Band gaps across a set of crystals of three elements

We calculated the band gaps of 16 crystals of three elements with HSEsol, running the calculations in the unnamed plane-wave code. The table gathers the results. Before these calculations, the crystal structures had been relaxed with a different method, PBE. One column needs no calculation at all: the mean atomic mass comes straight from the formula.

| crystal | structure | mean atomic mass (u) | band gap (eV) |
|---|---|---|---|
| WMoN2 | P3m1 | 77 | 0.0 |
| Mn2NF | R-3m | 36 | 0.0 |
| TiMoN2 | P6_3/mmc | 43 | 0.0 |
| In2PN | P3m1 | 69 | 0.0 |
| LiPbN | P4_2/mmc | 76 | 0.0 |
| Mn2NCl | R-3m | 40 | 0.0 |
| Sr3SiSe | P3m1 | 74 | 0.9 |
| La4Se3N2 | Pnnm | 91 | 1.8 |
| Zr11VO24 | Pmm2 | 40 | 2.9 |
| Na3CuCl4 | P-43m | 34 | 3.5 |
| SiGe5N8 | Pm | 36 | 3.7 |
| Be3CdO4 | Amm2 | 25 | 3.7 |
| HfTiO4 | P2/c | 48 | 4.4 |
| LuTaO4 | P1 | 70 | 4.7 |
| RbScO2 | P6_3/mmc | 41 | 5.0 |
| SrMoO4 | I4_1/a | 41 | 5.1 |

Compare In2PN and LuTaO4. Their mean atomic mass is almost identical (69 u and 70 u), while their band gap differs clearly (0.0 eV and 4.7 eV). Plotting band gap against mean atomic mass for these crystals would give no clear trend. A mean band gap of 4.3 eV for the 6 crystals that contain oxygen stands against 1.0 eV for all the others.